Using GPAW with GLLB-SC, the effective electron mass and minimum direct gap were calculated for 9 crystals that contain tin. The table shows the results. Structures were not relaxed with the method used here but earlier, with PBE. The mean atomic mass is not a result of the calculations. It follows directly from the formula.

| crystal | structure | electron mass (mₑ) | mean atomic mass (u) | minimum direct gap (eV) |
|---|---|---|---|---|
| ZnSn5Se6 | R3 | 0.554 | 94.40 | 1.165 |
| SnPbCl4 | R-3m | 0.563 | 77.95 | 5.258 |
| TiSnPb2O6 | R3m | 0.475 | 67.70 | 4.219 |
| Mg6ZnSnSe8 | C2/m | 0.330 | 60.11 | 1.975 |
| GeSn5N8 | Pm | 0.136 | 55.59 | 1.192 |
| TiSn3O8 | Immm | 0.344 | 44.33 | 3.922 |
| SiGe3Sn2N8 | Pm | 0.237 | 42.53 | 2.537 |
| SnSiO4 | P-42_1m | 0.327 | 35.13 | 3.938 |
| ZnSnH6 | Imma | 0.286 | 23.77 | 2.202 |

On the whole, the effective electron mass is larger where the mean atomic mass is higher. Against this tendency, GeSn5N8 has a higher mean atomic mass than SnSiO4 (55.59 u against 35.13 u) and still a smaller effective electron mass (0.136 mₑ against 0.327 mₑ). Of all the crystals listed, SnPbCl4 has the largest effective electron mass (0.563 mₑ) and GeSn5N8 the smallest (0.136 mₑ). Some of the crystals here exist only on paper, and calculations such as these do not reveal which of them can be made.